The table below lists the density of states near the Fermi level and work function of 6 films with (11-20) faces, all calculated with PBE+D3(BJ) in CP2K 2026.2. Before these calculations, the structures had been relaxed with a different method, PBEsol.

| crystal | crystal structure | film | DOS within 0.2 eV of the Fermi level (states/eV per atom) | work function (eV) |
|---|---|---|---|---|
| Si2GeC(11-20) | R3m | 6.8 Å | 0.19 | 4.64 |
| Bi(11-20) | R-3m | 13.6 Å | 0.29 | 4.04 |
| Li4Ag2PbBi(11-20) | R3m | 4.7 Å | 0.36 | 3.79 |
| AlAg(11-20) | R-3m | 10.2 Å | 0.38 | 4.29 |
| BaSi2(11-20) | P6/mmm | 4.1 Å | 0.45 | 3.29 |
| ZnCuSe2(11-20) | R3m | 3.9 Å | 0.82 | 5.70 |

For these crystals, knowing the work function doesn't tell you much about the density of states near the Fermi level. The density of states near the Fermi level ranges from 0.19 states/eV per atom for Si2GeC(11-20) up to 0.82 states/eV per atom for ZnCuSe2(11-20).